**Computed densities of states near the Fermi level for crystals that contain carbon**

For 13 crystals that contain carbon, the densities of states near the Fermi level were calculated with PBE using GPAW and are given below. The structures used here had been relaxed with PBEsol in a previous step. The mean atomic mass is not a calculated result but follows directly from the formula.

| crystal | structure | DOS within 0.2 eV of the Fermi level (states/eV per atom) | mean atomic mass (u) |
|---|---|---|---|
| TaNbCN | Pm | 0.536 | 75.0 |
| Si2GeC | P3m1 | 0.249 | 35.2 |
| Si7C | Amm2 | 0.084 | 26.1 |
| TaGeSnC | P3m1 | 0.642 | 96.1 |
| Ge7C | P-43m | 0.092 | 65.1 |
| Si5C | I-4m2 | 0.057 | 25.4 |
| Sn7C | P-43m | 0.326 | 105.4 |
| Ge5C3 | Pmm2 | 0.108 | 49.9 |
| Al2CS | R3m | 0.133 | 24.5 |
| Si7C | P-43m | 0.049 | 26.1 |
| Pb3C | P-4m2 | 0.512 | 158.4 |
| TiVCN | R3m | 0.415 | 31.2 |
| Si3Ge3C2 | P3m1 | 0.276 | 40.8 |

The highest density of states near the Fermi level belongs to TaGeSnC (0.642 states/eV per atom). The lowest belongs to Si7C (P-43m) (0.049 states/eV per atom). Crystals with a higher mean atomic mass mostly have a higher density of states near the Fermi level as well. Ge7C and TiVCN run against this tendency. The mean atomic mass is 65.1 u for Ge7C and 31.2 u for TiVCN, but the density of states near the Fermi level of Ge7C, 0.092 states/eV per atom, is lower than that of TiVCN, 0.415 states/eV per atom.